The table below lists the elastic constant C44, basal-plane product of resistivity and mean free path, transverse speed of sound and elastic constant C11 of 9 crystals of two elements, all calculated with PBEsol in VASP.

| crystal | structure | C44 (GPa) | basal-plane product of resistivity and mean free path (×10⁻¹⁶ Ω m²) | transverse speed of sound (km/s) | C11 (GPa) |
|---|---|---|---|---|---|
| TiW2 | I4/mmm | 50.5 | 5.4 | 2.102 | 358 |
| NiCu | R-3m | 66.1 | 5.7 | 2.964 | 345 |
| MoGe2 | I4/mmm | 153.2 | 51.7 | 3.971 | 327 |
| Al2Ir | P4/mmm | 63.8 | 10.3 | 3.102 | 299 |
| ScS | NiAs type | 93.7 | 16.4 | 4.291 | 170 |
| YZn5 | P6/mmm | 67.8 | 15.2 | 2.874 | 158 |
| InPd | CsCl type | 56.6 | 8.9 | 1.765 | 156 |
| Ag2O | CdI2 type | 40.6 | 10.2 | 1.753 | 149 |
| BaAl4 | I4/mmm | 33.4 | 20.0 | 3.110 | 93 |

As a general trend, a crystal with a larger basal-plane product of resistivity and mean free path tends to have a higher transverse speed of sound too. Compare Ag2O with TiW2. The basal-plane product of resistivity and mean free path is 10.2 ×10⁻¹⁶ Ω m² for Ag2O and 5.4 ×10⁻¹⁶ Ω m² for TiW2, so Ag2O has the larger basal-plane product of resistivity and mean free path, but its transverse speed of sound is lower: 1.753 km/s against 2.102 km/s.